# Computed net spin moment per atom and Fermi velocity for a set of crystals that contain cobalt

The table below lists the net spin moment per atom and Fermi velocity of 10 crystals that contain cobalt, calculated with LDA in FLEUR. Structural relaxation was carried out separately, using PBE, before the properties were calculated. The calculations do not produce the mean atomic mass, which is determined by the formula of each crystal.

```
crystal  structure  net moment per atom (μB)  mean Fermi velocity (×10⁵ m/s)  mean atomic mass (u)
CoNiRu        I4mm                     0.373                            2.94                  72.9
TiMnCo2    Heusler                     1.217                            2.55                  55.2
MnFe2Co       P2/m                     1.825                            1.95                  56.4
CoAg       WC type                     0.842                            2.68                  83.4
Al2CoIr     P4/mmm                     0.000                            3.41                  76.3
Co2AgIr       P3m1                     0.876                            3.19                 104.5
FeCoNi2    Heusler                     1.399                            1.77                  58.0
MnFe2Co      P-6m2                     0.000                            2.46                  56.4
Fe2CoNi     P4/mmm                     1.933                            2.24                  57.3
MnCo2Sb    Heusler                     1.398                            2.66                  73.6
```

- Crystals with a higher Fermi velocity generally have a smaller net spin moment per atom, although the trend is not without exceptions.
- Co2AgIr and MnFe2Co (P-6m2) go against this tendency. Co2AgIr has the higher Fermi velocity (3.19 ×10⁵ m/s against 2.46 ×10⁵ m/s), yet its net spin moment per atom is larger (0.876 μB against 0.000 μB).
- Another such case is Fe2CoNi. Its Fermi velocity is higher than that of FeCoNi2 (2.24 ×10⁵ m/s and 1.77 ×10⁵ m/s respectively), yet its net spin moment per atom is larger (1.933 μB as opposed to 1.399 μB).